**Crystals of four elements: density and mean nearest-neighbour distance**

In this exercise we work with 10 crystals of four elements, whose density and mean nearest-neighbour distance were computed at the PET-MAD-S 1.6 level in UPET. The mean atomic mass is not a calculated result: it follows directly from the formula.

| crystal | mean atomic mass (u) | density (g/cm³) | mean nearest-neighbour distance (Å) |
|---|---|---|---|
| AlBAsN (P3m1) | 31.68 | 4.03 | 1.8886 |
| AlGa3As2P2 (Cm) | 55.99 | 4.31 | 2.3893 |
| Mg4PbTe4Se (R3m) | 89.38 | 4.31 | 2.7669 |
| Zn2Al3InSe8 (C2) | 68.45 | 4.56 | 2.4254 |
| MgTiCu2Te4 (I-4) | 88.71 | 5.13 | 2.6193 |
| BaSrTi2O6 (Pm) | 41.67 | 5.55 | 2.0581 |
| YAgSO (I-4m2) | 61.21 | 5.66 | 2.4786 |
| Co2NiMo2Si4 (P3m1) | 53.42 | 6.52 | 2.3288 |
| NbVCN (P3m1) | 42.47 | 7.15 | 2.1228 |
| Hf2Nb3CN4 (Cm) | 70.37 | 10.26 | 2.1919 |

Reading down the column, Mg4PbTe4Se has the largest mean nearest-neighbour distance, 2.7669 Å, and AlBAsN the smallest, 1.8886 Å. Mean atomic mass and mean nearest-neighbour distance tend to move together here, a higher mean atomic mass mostly coming with a larger mean nearest-neighbour distance. Compare Hf2Nb3CN4 with AlGa3As2P2. With 70.37 u against 55.99 u, Hf2Nb3CN4 has the higher mean atomic mass, and still its mean nearest-neighbour distance is smaller: 2.1919 Å against 2.3893 Å.